## Maximum atomic spin moment and gap between filled and empty levels of point defects in crystals that contain rubidium

Below, 20 point defects in crystals that contain rubidium are listed together with their maximum atomic spin moment and gap between filled and empty levels. All values were obtained from calculations with r2SCAN in GPAW 26.7.0.

```json
[
  {"crystal": "RbMgBO3", "crystal structure": "P6_3/mmc", "defect": "Si-doped, cell of 36 atoms", "max. spin moment of an atom (μB)": 0.26, "gap between filled and empty levels (eV)": 2.14},
  {"crystal": "Rb3NbO8", "crystal structure": "I-42m", "defect": "P-doped, cell of 24 atoms", "max. spin moment of an atom (μB)": 0.27, "gap between filled and empty levels (eV)": 1.62},
  {"crystal": "RbNbO3", "crystal structure": "Amm2", "defect": "Nb vacancy, cell of 29 atoms", "max. spin moment of an atom (μB)": 0.27, "gap between filled and empty levels (eV)": 1.58},
  {"crystal": "RbSO2F", "crystal structure": "P2_1/m", "defect": "12.5% H", "max. spin moment of an atom (μB)": 0.34, "gap between filled and empty levels (eV)": 1.53},
  {"crystal": "RbH", "crystal structure": "rock salt", "defect": "H vacancy, cell of 31 atoms", "max. spin moment of an atom (μB)": 0.01, "gap between filled and empty levels (eV)": 0.82},
  {"crystal": "Rb2PtCl4", "crystal structure": "P4/mmm", "defect": "Au-doped, cell of 28 atoms", "max. spin moment of an atom (μB)": 0.43, "gap between filled and empty levels (eV)": 0.72},
  {"crystal": "RbKIBr", "crystal structure": "P4/mmm", "defect": "Te-doped, cell of 32 atoms", "max. spin moment of an atom (μB)": 0.36, "gap between filled and empty levels (eV)": 0.65},
  {"crystal": "Cs3RbF4", "crystal structure": "Pm-3m", "defect": "F vacancy (next to 4 Cs and 2 Rb), cell of 31 atoms", "max. spin moment of an atom (μB)": 0.02, "gap between filled and empty levels (eV)": 0.58},
  {"crystal": "Rb4MoS4", "crystal structure": "P-43m", "defect": "S vacancy, cell of 35 atoms", "max. spin moment of an atom (μB)": 1.79, "gap between filled and empty levels (eV)": 0.57},
  {"crystal": "Rb2PbCl6", "crystal structure": "Fm-3m", "defect": "H interstitial, cell of 37 atoms", "max. spin moment of an atom (μB)": 0.22, "gap between filled and empty levels (eV)": 0.49},
  {"crystal": "Rb2TeSe4", "crystal structure": "C2/m", "defect": "25% Nb", "max. spin moment of an atom (μB)": 0.72, "gap between filled and empty levels (eV)": 0.43},
  {"crystal": "Rb2ZnNiCl6", "crystal structure": "P-3m1", "defect": "Cl vacancy, cell of 29 atoms", "max. spin moment of an atom (μB)": 1.58, "gap between filled and empty levels (eV)": 0.02},
  {"crystal": "RbVBr3", "crystal structure": "P6_3/mmc", "defect": "Rb vacancy, cell of 29 atoms", "max. spin moment of an atom (μB)": 2.44, "gap between filled and empty levels (eV)": 0.00},
  {"crystal": "Rb3TaO8", "crystal structure": "I-42m", "defect": "Rb vacancy (8-fold site), cell of 23 atoms", "max. spin moment of an atom (μB)": 0.08, "gap between filled and empty levels (eV)": 0.00},
  {"crystal": "RbCdF3", "crystal structure": "cubic perovskite", "defect": "Ag-doped, cell of 35 atoms", "max. spin moment of an atom (μB)": 0.56, "gap between filled and empty levels (eV)": 0.00},
  {"crystal": "Rb2Sn2O3", "crystal structure": "R-3m", "defect": "25% Bi", "max. spin moment of an atom (μB)": 0.12, "gap between filled and empty levels (eV)": 0.00},
  {"crystal": "RbBr", "crystal structure": "rock salt", "defect": "Rb vacancy, cell of 31 atoms", "max. spin moment of an atom (μB)": 0.08, "gap between filled and empty levels (eV)": 0.00},
  {"crystal": "Rb2TeBr6", "crystal structure": "Fm-3m", "defect": "Br interstitial, cell of 37 atoms", "max. spin moment of an atom (μB)": 0.36, "gap between filled and empty levels (eV)": 0.00},
  {"crystal": "Rb2Te", "crystal structure": "antifluorite", "defect": "P-doped, cell of 24 atoms", "max. spin moment of an atom (μB)": 0.28, "gap between filled and empty levels (eV)": 0.00},
  {"crystal": "RbNiCl3", "crystal structure": "P6_3/mmc", "defect": "Sb-doped, cell of 30 atoms", "max. spin moment of an atom (μB)": 1.57, "gap between filled and empty levels (eV)": 0.00}
]
```

The maximum atomic spin moment and the gap between filled and empty levels vary largely independently of each other in the table. The mean gap between filled and empty levels is 1.15 eV among the 6 crystals that contain oxygen and 0.31 eV among the others.